## Calculated minimum optical phonon frequency and birefringence for crystals of three elements

The minimum optical phonon frequency and birefringence shown here for 15 crystals of three elements were obtained by calculation, with PBEsol as the method and Quantum ESPRESSO as the program.

```
crystal                    min. optical phonon at Γ (cm⁻¹)  birefringence, extraordinary less ordinary index
Zn3BeS4 (P3m1)                                          59                                             0.050
Al5GaN6 (R3)                                           198                                             0.048
BaSrO2 (P-6m2)                                          98                                             0.047
ScAlN2 (P-4m2)                                         270                                             0.036
Mg5ZnO6 (P31m)                                         152                                             0.026
Zn2BeS3 (P3m1)                                          66                                             0.024
NbGaF6 (R-3)                                            10                                             0.003
Mg2SeS (P-4m2)                                          97                                             0.002
Na3ClO (Pm-3m)                                          75                                             0.000
SrHF (half-Heusler)                                    219                                             0.000
Ga3InP4 (P-43m)                                         80                                             0.000
CaHfO3 (cubic perovskite)                             -165                                             0.000
MgHfO3 (cubic perovskite)                             -254                                             0.000
Cs3AlF6 (Fm-3m)                                        -51                                             0.000
ScAlO3 (R3c)                                           238                                            -0.063
```

Knowing the birefringence of a crystal in this table tells us little about its minimum optical phonon frequency.

Any negative frequency listed below represents an imaginary one. So wherever such a value appears, the structure is not stable in the form considered.